Here we look at 11 crystals that contain phosphorus. For each one, the table gives the elastic constant C13, shear modulus and formation energy as calculated with PET-OMat-S using UPET 0.3.1.

<table>
<tr><th>crystal</th><th>C13 (GPa)</th><th>shear modulus (GPa)</th><th>formation energy (eV/atom)</th></tr>
<tr><td>Nb3P2C (R32)</td><td>157</td><td>100</td><td>-0.5490</td></tr>
<tr><td>CrFeNi2P2 (P-62m)</td><td>150</td><td>76</td><td>-0.4897</td></tr>
<tr><td>ZrCo3P2 (P6/mmm)</td><td>143</td><td>77</td><td>-0.7159</td></tr>
<tr><td>Co2AsP (P-6m2)</td><td>133</td><td>65</td><td>-0.3663</td></tr>
<tr><td>NbCrW2P2 (P4mm)</td><td>115</td><td>121</td><td>-0.2596</td></tr>
<tr><td>AlFe6PN2 (I-42m)</td><td>96</td><td>76</td><td>-0.2691</td></tr>
<tr><td>BaPd2AsP (P4mm)</td><td>44</td><td>26</td><td>-0.7729</td></tr>
<tr><td>In2TlP3 (I-4m2)</td><td>42</td><td>28</td><td>-0.0833</td></tr>
<tr><td>Al2Ga3P4N (R3m)</td><td>41</td><td>46</td><td>-0.4181</td></tr>
<tr><td>HgP2 (P4_32_12)</td><td>41</td><td>28</td><td>0.0544</td></tr>
<tr><td>Al3Ga2AsP4 (R3m)</td><td>36</td><td>47</td><td>-0.5188</td></tr>
</table>

Next, compare elastic constant C13 and shear modulus. In this table, a higher elastic constant C13 usually goes along with a higher shear modulus. Exceptions do occur, such as BaPd2AsP compared with Al3Ga2AsP4. With 44 GPa against 36 GPa, BaPd2AsP has the higher elastic constant C13, but its shear modulus (26 GPa) is lower than that of Al3Ga2AsP4 (47 GPa). For a further exception, take CrFeNi2P2 and NbCrW2P2. You would expect CrFeNi2P2, with the higher elastic constant C13 of 150 GPa against 115 GPa, to follow the trend. Its shear modulus, however, is lower: 76 GPa for CrFeNi2P2 compared with 121 GPa for NbCrW2P2. The highest elastic constant C13 belongs to Nb3P2C, at 157 GPa. At the other end sits Al3Ga2AsP4, whose elastic constant C13 of 36 GPa is the lowest in the table.